### Films with (11-20) faces, calculated band gap, electron affinity and ionisation energy

Below are band gap, electron affinity and ionisation energy of 10 films with (11-20) faces, all computed with r2SCAN in the unnamed code. All crystal structures had first been relaxed with PBEsol.

```
crystal            crystal structure                     film  band gap (eV)  electron affinity (eV)  ionisation energy (eV)
In2AgAuO4(11-20)               P-6m2                    4.9 Å          0.271                   4.399                   4.671
AlInSbP(11-20)                   R3m                    6.3 Å          0.286                   4.868                   5.153
SrZn2Sb2(11-20)                P-3m1                    6.7 Å          0.673                   3.212                   3.885
Hf2TiSi3C6(11-20)                  –  10 Å, Ti at the surface          0.752                   3.410                   4.162
ScZn2Te3H(11-20)               P-6m2                    7.8 Å          0.969                   4.484                   5.453
Sn(11-20)                        R-3          7.0 Å, H-capped          0.989                   3.878                   4.868
ZnHg4Te4Se(11-20)                R3m                    6.7 Å          1.135                   4.066                   5.200
Pb3TeSeS(11-20)                 P3m1                    4.3 Å          1.823                   3.151                   4.974
In4As2PN(11-20)                  R3m                    4.1 Å          1.877                   3.690                   5.567
Ga2AsN(11-20)                    R3m                    3.6 Å          2.426                   3.273                   5.698
```

- Of all entries, Ga2AsN(11-20) has the largest band gap (2.426 eV) and In2AgAuO4(11-20) the smallest (0.271 eV).
- Crystals with a higher ionisation energy mostly have a larger band gap as well.
- ScZn2Te3H(11-20) and Pb3TeSeS(11-20) break the pattern. The ionisation energy of ScZn2Te3H(11-20) is higher (5.453 eV against 4.974 eV), but its band gap is smaller (0.969 eV against 1.823 eV).